# Results for crystals of space group P3m1 that contain germanium: formation energy and lattice parameter a

The table that follows gives calculated values of formation energy and lattice parameter a for 8 crystals of space group P3m1 that contain germanium. All calculations were run in VASP 6.6.1 with optB86b-vdW.

```json
[
  {"crystal": "HgGeS", "formation energy (eV/atom)": -0.23, "a (Å)": 3.49},
  {"crystal": "SiGe7", "formation energy (eV/atom)": 0.02, "a (Å)": 4.03},
  {"crystal": "Ge7Sn", "formation energy (eV/atom)": 0.03, "a (Å)": 4.14},
  {"crystal": "Ge7Pb", "formation energy (eV/atom)": 0.12, "a (Å)": 4.16},
  {"crystal": "Si5Ge2SnC4", "formation energy (eV/atom)": 0.36, "a (Å)": 3.38},
  {"crystal": "GeSn2C", "formation energy (eV/atom)": 0.56, "a (Å)": 3.48},
  {"crystal": "Ge2SnPb2C", "formation energy (eV/atom)": 0.70, "a (Å)": 3.63},
  {"crystal": "GePb2C", "formation energy (eV/atom)": 0.97, "a (Å)": 3.64}
]
```

Across these crystals, lattice parameter a and formation energy appear to vary independently of one another. Taken together, the 4 crystals that contain carbon reach a mean lattice parameter a of 3.53 Å. For the remaining crystals the mean is 3.96 Å.